**Films that contain zinc: computed mean nearest-neighbour distance, ionisation energy, surface energy and band gap**

We look at 8 films that contain zinc in this table. The mean nearest-neighbour distance, ionisation energy, surface energy and band gap were calculated with r2SCAN, using VASP 6.6.1.

\begin{tabular}{lrrrrrr}
\hline
crystal & crystal structure & film & mean nearest-neighbour distance (Å) & ionisation energy (eV) & surface energy (J/m²) & band gap (eV) \\
\hline
Mg4ZnO5(100) & C2/m & 8.6 Å & 1.9572 & 4.5 & 3.349 & 0.47 \\
ZnInAgTe3(010) & Cm & 6.7 Å & 2.6633 & 5.3 & 0.298 & 1.26 \\
ZnGeN2(11-20) & R3m & 9.6 Å & 1.8467 & 5.4 & 1.313 & 0.51 \\
MgZn2Te3(11-20) & P3m1 & 8.7 Å & 2.6297 & 5.7 & 0.318 & 2.53 \\
Zn2CdO3(110) & Cmc2\_1 & 10.1 Å & 1.9722 & 5.8 & 1.071 & 1.10 \\
Zn2TeSe(11-20) & P3m1 & 6.3 Å & 2.4523 & 5.9 & 0.301 & 2.57 \\
MgZn2Se3(11-20) & P3m1 & 6.1 Å & 2.4215 & 6.0 & 0.480 & 2.71 \\
ZnHgS2(11-20) & R3m & 5.9 Å & 2.3275 & 6.1 & 0.350 & 1.90 \\
\hline
\end{tabular}

Crystals with a larger mean nearest-neighbour distance tend to have a lower surface energy. Take Mg4ZnO5(100) and ZnGeN2(11-20). The mean nearest-neighbour distance of Mg4ZnO5(100) is larger, 1.9572 Å against 1.8467 Å. But its surface energy is higher, 3.349 J/m² against 1.313 J/m². Mg4ZnO5(100) has the highest surface energy in the table, at 3.349 J/m². ZnInAgTe3(010) has the lowest surface energy, at 0.298 J/m².